# Table of Young's modulus and elastic constant C11, crystals that contain sulfur

Below are the Young's modulus and elastic constant C11 of 13 crystals that contain sulfur, each obtained from an rVV10 calculation in the unnamed code.

```
crystal    structure  Young's modulus (GPa)  C11 (GPa)
CS2           rutile                    5.0          8
In2SeS        P6_3mc                   35.8         64
Ga4TeSeS2       P3m1                   44.6         85
GeSb2S4          R3m                   58.1         91
Ge4SeS3          R3m                   56.7         92
MnGa2S4        P-3m1                   52.7         95
ScSiS3         P-31m                   49.2        118
Hf3NbS8        P-3m1                   65.8        137
Pt2TeSe2S       P3m1                   74.8        152
SiS2       CdI2 type                   73.1        186
TaMoS4         P-6m2                   75.9        193
TaW3Se2S6       P3m1                   84.1        200
Pt4Se3SO4       P3m1                  111.5        218
```

- Pt4Se3SO4 has the highest Young's modulus in the table (111.5 GPa), and CS2 has the lowest Young's modulus (5.0 GPa).
- Where the Young's modulus is higher, the elastic constant C11 is usually higher too.
- One case against the trend: for GeSb2S4 the Young's modulus is 58.1 GPa and the elastic constant C11 is 91 GPa, for ScSiS3 the Young's modulus is 49.2 GPa and the elastic constant C11 is 118 GPa. The higher Young's modulus here comes with the lower elastic constant C11.